Table of outward shift of the neighbours and maximum shift of a host atom for boron vacancies

Below are the outward shift of the neighbours and maximum shift of a host atom of 15 boron vacancies. All values were calculated with PBEsol using VASP 6.6.1.

```
crystal    crystal structure                                                                 defect  mean outward shift of neighbours (Å)  max. shift of a host atom (Å)
ScTaB4                  Pmmm                              B vacancy (site 2 of 2), cell of 23 atoms                                  0.05                          0.071
Re7B3                 P6_3mc                                            B vacancy, cell of 39 atoms                                 -0.04                          0.063
B5SbAs4                  R3m                              B vacancy (site 3 of 5), cell of 29 atoms                                 -0.05                          0.063
B2SbAs                   R3m                    B vacancy (next to 3 As and 1 Sb), cell of 31 atoms                                 -0.02                          0.166
FeNiB2                P2_1/m                              B vacancy (site 2 of 2), cell of 31 atoms                                 -0.02                          0.090
GaInBP3                 P3m1                                            B vacancy, cell of 23 atoms                                 -0.59                          0.587
B3AsN2                  P3m1                              B vacancy (next to 3 N), cell of 53 atoms                                  0.22                          1.311
AlB5As6                   Pm                              B vacancy (site 4 of 5), cell of 23 atoms                                 -0.04                          0.122
BaTiB2O6                 R-3                                            B vacancy, cell of 29 atoms                                  0.08                          0.192
NbB2                  P6/mmm                                            B vacancy, cell of 23 atoms                                 -0.01                          0.020
Al2InBSb4               Pmm2                                            B vacancy, cell of 31 atoms                                 -0.06                          0.259
AlBP2                  P-4m2                                            B vacancy, cell of 31 atoms                                  0.01                          0.144
NbFeB                  P-62m                              B vacancy (6-fold site), cell of 26 atoms                                  0.11                          0.143
Sc2BC2                I4/mmm  B vacancy, −0.75% biaxial strain in the (001) plane, cell of 24 atoms                                  0.22                          0.224
WB2                 P6_3/mmc                              B vacancy (site 3 of 3), cell of 47 atoms                                 -0.09                          0.088
```

For this set of crystals, outward shift of the neighbours and maximum shift of a host atom vary without any clear connection.